# Data for point defects in crystals that contain gallium: substitution energy and distance to the site's neighbours

Calculations with r2SCAN+SOC in the unnamed plane-wave code were performed for 7 point defects in crystals that contain gallium, and the resulting substitution energy and distance to the site's neighbours are collected in the table below.

\begin{tabular}{lrrrr}
\hline
crystal & crystal structure & defect & substitution energy (eV) & mean distance to neighbours (Å) \\
\hline
GaMo2C & P6\_3/mmc & V-doped, cell of 32 atoms & -1.0 & 2.022 \\
Ga2O3 & C2/m & Rh-doped, cell of 30 atoms & 3.0 & 2.044 \\
Ga4InCu3O8 & Pmm2 & Pb-doped, cell of 32 atoms & 5.1 & 2.199 \\
Ba3Al3Ga2 & P6\_3/mmc & Cu-doped, cell of 32 atoms & 1.0 & 2.475 \\
GaCuSiSe4 & I-4 & Cd-doped, cell of 35 atoms & 0.8 & 2.623 \\
Nb2GaC & P6\_3/mmc & Si-doped, cell of 32 atoms & 0.1 & 2.957 \\
BaGa6Ir & P4/mmm & La-doped, cell of 32 atoms & -0.8 & 3.409 \\
\hline
\end{tabular}

The substitution energy and the distance to the site's neighbours do not appear to be related in any clear way here.

For the defect energies, neutral defects were assumed, and atoms were taken as exchanged with the pure elements.